**Calculated elastic constant C33, Poisson's ratio and bulk modulus for crystals that contain antimony**

For each of 9 crystals that contain antimony, the following table gives the elastic constant C33, Poisson's ratio and bulk modulus as calculated with PET-OMAD-S in UPET.

| crystal | C33 (GPa) | Poisson's ratio | bulk modulus (GPa) |
|---|---|---|---|
| KPbSb (P4/nmm) | 25.18 | 0.4066 | 19.1 |
| GaAuPdSb (P3m1) | 171.15 | 0.3973 | 106.4 |
| La2ZnAgSb4 (P-4m2) | 76.70 | 0.3146 | 63.0 |
| AlIn2SbAs2 (P3m1) | 102.84 | 0.2972 | 51.1 |
| GaIn4Sb5 (R3m) | 80.28 | 0.2884 | 42.0 |
| Al4SbAs2P (R3m) | 129.95 | 0.2822 | 65.3 |
| AlGa3Sb4 (P-4m2) | 72.22 | 0.2647 | 48.2 |
| KSnSb (P6_3mc) | 32.85 | 0.2592 | 22.0 |
| Mg4GaSb (R-3m) | 82.06 | 0.2382 | 43.9 |

With 0.4066, KPbSb shows the highest Poisson's ratio in the table, while the lowest Poisson's ratio, 0.2382, belongs to Mg4GaSb. Comparing the bulk modulus with the Poisson's ratio across the table reveals no systematic trend.